**Point defects in crystals that contain indium compared by change in volume per atom and density of states near the Fermi level**

For 9 point defects in crystals that contain indium, the change in volume per atom and density of states near the Fermi level were calculated with r2SCAN using VASP, and the results are collected below.

```json
[
  {"crystal": "Al2In2Sb3P", "crystal structure": "R3m", "defect": "Ge-doped, cell of 32 atoms", "change in volume (%)": 0.2, "DOS within 0.4 eV of the Fermi level (states/eV per atom)": 0.146},
  {"crystal": "Al5InAs6", "crystal structure": "P-3m1", "defect": "5% Pb", "change in volume (%)": 2.3, "DOS within 0.4 eV of the Fermi level (states/eV per atom)": 0.234},
  {"crystal": "InAu3", "crystal structure": "Pmmn", "defect": "12.5% Ga", "change in volume (%)": -0.6, "DOS within 0.4 eV of the Fermi level (states/eV per atom)": 0.286},
  {"crystal": "RbIn6Ag4", "crystal structure": "P-6m2", "defect": "12.5% Hg", "change in volume (%)": 1.8, "DOS within 0.4 eV of the Fermi level (states/eV per atom)": 0.321},
  {"crystal": "In2Pt8As", "crystal structure": "P4/mmm", "defect": "6.25% Ag", "change in volume (%)": 0.5, "DOS within 0.4 eV of the Fermi level (states/eV per atom)": 0.337},
  {"crystal": "GaInTe2", "crystal structure": "R-3m", "defect": "12.5% As", "change in volume (%)": -3.4, "DOS within 0.4 eV of the Fermi level (states/eV per atom)": 0.338},
  {"crystal": "In3AsP2", "crystal structure": "I4/mmm", "defect": "Si-doped, cell of 30 atoms", "change in volume (%)": -0.3, "DOS within 0.4 eV of the Fermi level (states/eV per atom)": 0.387},
  {"crystal": "Zr2InN", "crystal structure": "P6_3/mmc", "defect": "12.5% P", "change in volume (%)": 2.9, "DOS within 0.4 eV of the Fermi level (states/eV per atom)": 0.398},
  {"crystal": "LaInAu", "crystal structure": "P-62m", "defect": "Ag-doped, cell of 27 atoms", "change in volume (%)": 0.2, "DOS within 0.4 eV of the Fermi level (states/eV per atom)": 0.523}
]
```

In this table, the change in volume per atom and the density of states near the Fermi level show no clear relation. The change in volume per atom ranges from −3.4 % for GaInTe2 with 12.5% As up to 2.9 % for Zr2InN with 12.5% P.